Here is a table of 13 sheets that contain boron with their electron affinity and ionisation energy, all calculated with LDA in CP2K 2026.2.

```
crystal	form	electron affinity (eV)	ionisation energy (eV)
BAs	2 layers	4.8	5.083
BP	single layer	4.6	5.405
B2SbN	single layer	4.5	4.661
BSb	single layer	4.3	4.662
AlBSb2	single layer	4.1	4.960
AlBP2	single layer	3.8	5.465
AlBAs2	single layer	3.6	5.174
B2PN	single layer	3.5	5.273
B4PN3	2 layers	3.4	6.190
BN	4 layers	2.5	6.058
Al3BN4	single layer	2.2	5.586
AlBN2	single layer	1.5	5.628
AlB3N4	single layer	1.4	5.889
```

On the whole, the electron affinity goes down as the ionisation energy goes up: where the ionisation energy is higher, the electron affinity is usually smaller. The trend does not hold everywhere. BP has a higher ionisation energy than AlBSb2 (5.405 eV vs. 4.960 eV), and still its electron affinity (4.6 eV) is larger than that of AlBSb2 (4.1 eV).

The highest ionisation energy in the table belongs to B4PN3 (6.190 eV), and the lowest to B2SbN (4.661 eV). If you take only the 3 crystals that contain antimony, their mean ionisation energy is 4.761 eV. For the others it is 5.575 eV.